The table below lists the minimum optical phonon frequency, maximum zone-centre phonon frequency without LO shift and lattice parameter a I have calculated so far for 9 crystals of space group P3m1, using PBEsol+D3(BJ) in SIESTA. Unlike the other columns, the mean atomic mass needs no calculation beyond the formula.

| crystal | min. optical phonon at Γ (cm⁻¹) | max. phonon at Γ, no LO shift (cm⁻¹) | mean atomic mass (u) | a (Å) |
|---|---|---|---|---|
| MgZnSe2 | 49.1 | 313.1 | 61.9 | 4.0838 |
| GaInAs2 | 41.0 | 256.5 | 83.6 | 4.1279 |
| Hg2SeS | 13.5 | 267.9 | 128.1 | 4.2386 |
| GaInSb2 | 28.1 | 218.3 | 107.0 | 4.4243 |
| In4Se3S | 25.2 | 274.9 | 91.0 | 3.9438 |
| Al3P2N | 82.8 | 672.7 | 26.2 | 3.5886 |
| Ga2AsP | 58.4 | 365.0 | 61.3 | 3.8968 |
| Cd2AsBr | 28.8 | 208.4 | 94.9 | 4.4284 |
| GaInP2 | 57.4 | 368.1 | 61.6 | 3.9755 |

As far as I can see, the mean atomic mass tends to run against the minimum optical phonon frequency: where the minimum optical phonon frequency is higher, the mean atomic mass is usually lower. I note an exception in GaInSb2 compared with In4Se3S: its minimum optical phonon frequency is higher (28.1 cm⁻¹ versus 25.2 cm⁻¹), while its mean atomic mass is higher (107.0 u versus 91.0 u).